## A look at formation energy and density of states near the Fermi level in crystals of space group P-6m2

None of the numbers below were measured. The formation energy and density of states near the Fermi level of these 11 crystals of space group P-6m2 were calculated with PBEsol in SIESTA. Mean atomic masses need no calculations of this kind, since the formula fixes them.

| crystal | formation energy (eV/atom) | DOS within 0.2 eV of the Fermi level (states/eV per atom) | mean atomic mass (u) |
|---|---|---|---|
| CuAuSn2 | -0.055 | 0.33 | 124.5 |
| GaIn2FeTe6 | -0.013 | 0.59 | 112.1 |
| TaW2CN2 | -0.853 | 0.30 | 98.1 |
| Li2CdPb | 0.058 | 0.43 | 83.4 |
| Y2Mg3In3 | -0.044 | 0.64 | 74.4 |
| Co3Mo | 0.178 | 1.12 | 68.2 |
| LiTaNCl | -0.937 | 0.52 | 59.3 |
| ScTi6Nb | 0.061 | 1.11 | 53.1 |
| Mg2MoAs2F | -0.882 | 0.30 | 52.2 |
| NbVN2 | -1.526 | 0.16 | 43.0 |
| LiVNCl | -0.899 | 0.48 | 26.8 |

Of all the crystals here, Co3Mo has the highest density of states near the Fermi level (1.12 states/eV per atom) and NbVN2 the lowest (0.16 states/eV per atom). Look down the table and a trend appears: crystals whose density of states near the Fermi level is higher usually have a formation energy that is higher. Not every crystal fits. LiTaNCl has a density of states near the Fermi level of 0.52 states/eV per atom and CuAuSn2 one of 0.33 states/eV per atom, so the density of states near the Fermi level of LiTaNCl is higher. Yet the formation energy of LiTaNCl is lower: -0.937 eV/atom against -0.055 eV/atom.